For 10 crystals that contain palladium, the degree of spin polarisation near the Fermi level, density of states near the Fermi level, maximum atomic spin moment and Fermi velocity given below were calculated with PBE, using GPAW.

```
crystal	degree of spin polarisation (%)	DOS within 0.2 eV of the Fermi level (states/eV per atom)	max. spin moment of an atom (μB)	mean Fermi velocity (×10⁵ m/s)
FeCoPd (P3m1)	73	1.165	2.80	2.50
CoNiPd2 (P4/mmm)	82	1.525	1.96	2.21
Fe2PdRh (P4/mmm)	30	1.061	2.92	3.20
FeCoPd2 (Pmm2)	68	0.913	2.95	3.01
Ni3Pd (I4/mmm)	79	1.658	0.77	2.47
CoPd (WC type)	74	1.045	1.98	3.29
FePdPt (Imm2)	38	0.701	3.07	4.17
MnPdSb (half-Heusler)	51	0.305	3.83	7.48
Fe2CoPd (P2/m)	69	0.961	2.72	2.77
Mn2PdIr (P4/mmm)	43	0.749	3.65	3.07
```

Where the maximum atomic spin moment is larger, the density of states near the Fermi level is mostly lower. Contrary to this tendency, the density of states near the Fermi level of FeCoPd (1.165 states/eV per atom) is higher than that of CoPd (1.045 states/eV per atom), even though the maximum atomic spin moment of FeCoPd (2.80 μB) is larger than that of CoPd (1.98 μB).